Computed lattice parameter c and volume per atom for a set of crystals of the CdI2 type

All entries in the table below, the lattice parameter c and volume per atom of 10 crystals of the CdI2 type, are results of calculations with EAM performed in LAMMPS.

| crystal | c (Å) | volume per atom (Å³) |
|---|---|---|
| AuPd2 | 6.84 | 15.483 |
| FeCo2 | 6.16 | 11.236 |
| Cu2Pt | 6.33 | 12.444 |
| AgAu2 | 7.09 | 16.876 |
| Ag2Au | 7.10 | 16.887 |
| Ta2W | 2.81 | 17.203 |
| Pd2Pt | 6.78 | 14.676 |
| Mg2Pb | 7.94 | 25.317 |
| CuPt2 | 6.53 | 13.687 |
| AgW2 | 2.74 | 16.973 |

The lattice parameter c is largest for Mg2Pb (7.94 Å) and smallest for AgW2 (2.74 Å). Knowing the lattice parameter c of a crystal here tells us little about its volume per atom, since the two do not appear to be related in any clear way.